**Crystals of three elements: elastic constant C13 and elastic constant C11**

Below are the calculated elastic constant C13 and elastic constant C11 of 12 crystals of three elements. The calculations used MACE-MPA-0 as implemented in MACE.

| crystal | structure | C13 (GPa) | C11 (GPa) |
|---|---|---|---|
| TiCdPd2 | P4/mmm | 92 | 123.6 |
| ZrHfN2 | P4/nmm | 149 | 426.9 |
| FeAuIr6 | P4/mmm | 229 | 451.5 |
| AlCu9Pt2 | P4/mmm | 132 | 183.9 |
| SrZnO2 | P4/mmm | 63 | 180.5 |
| NbGaC2 | R3m | 76 | 184.6 |
| Hf2ZnSi | P4/mmm | 101 | 135.4 |
| Ni6PtSn | P4/mmm | 152 | 266.2 |
| ScBi3O6 | P-3m1 | 60 | 148.7 |
| KGa9Co2 | P6/mmm | 34 | 104.0 |
| Sc4InN5 | I4/m | 101 | 356.3 |
| Na2BrCl | P4/mmm | -2 | 69.4 |

As a rule, though not without exceptions, the elastic constant C11 is higher for crystals whose elastic constant C13 is higher. A departure from this pattern is seen for Hf2ZnSi and NbGaC2. Their elastic constants C13 are 101 GPa and 76 GPa, so Hf2ZnSi has the higher elastic constant C13, but the elastic constants C11 are 135.4 GPa and 184.6 GPa, so the elastic constant C11 of Hf2ZnSi is lower. The elastic constant C13 ranges from -2 GPa for Na2BrCl to 229 GPa for FeAuIr6.